The table below covers 9 crystals that contain magnesium. The volume per atom and density in it were calculated with optB88-vdW, using SIESTA 5.4.2. The mean atomic mass isn't something we calculated. It follows directly from the formula.

```
crystal,mean atomic mass (u),volume per atom (Å³),density (g/cm³)
MgHg3Ge2Se8 (C2),100.22,27.8,5.978
RbMg2AsS (I-4m2),48.21,31.2,2.570
Mg2ZnCl6 (C2/m),36.30,21.7,2.781
Mg14AgSb (P-6m2),35.62,22.1,2.671
Mg4PCl5 (P-62m),30.54,25.0,2.025
MgZnO2 (P4/nmm),30.42,9.9,5.119
MgZnO2 (R-3m),30.42,9.8,5.139
Mg3ZnO4 (Cmmm),25.29,9.7,4.308
MgO (P4/mmm),20.15,15.2,2.197
```

If you sort by volume per atom, you'll see that the mean atomic mass mostly goes up along with it, so a larger volume per atom tends to come with a higher mean atomic mass. If you compare Mg4PCl5 with Mg2ZnCl6, it goes against the trend. Mg4PCl5 has the larger volume per atom (25.0 Å³ against 21.7 Å³), and still its mean atomic mass (30.54 u) is lower than that of Mg2ZnCl6 (36.30 u).

Likewise for MgO and MgZnO2 (R-3m): MgO comes with the larger volume per atom (15.2 Å³ versus 9.8 Å³), and still the mean atomic mass of MgO is lower than that of MgZnO2 (R-3m), 20.15 u as opposed to 30.42 u. Among these crystals, RbMg2AsS has the largest volume per atom, 31.2 Å³, while Mg3ZnO4 has the smallest, 9.7 Å³.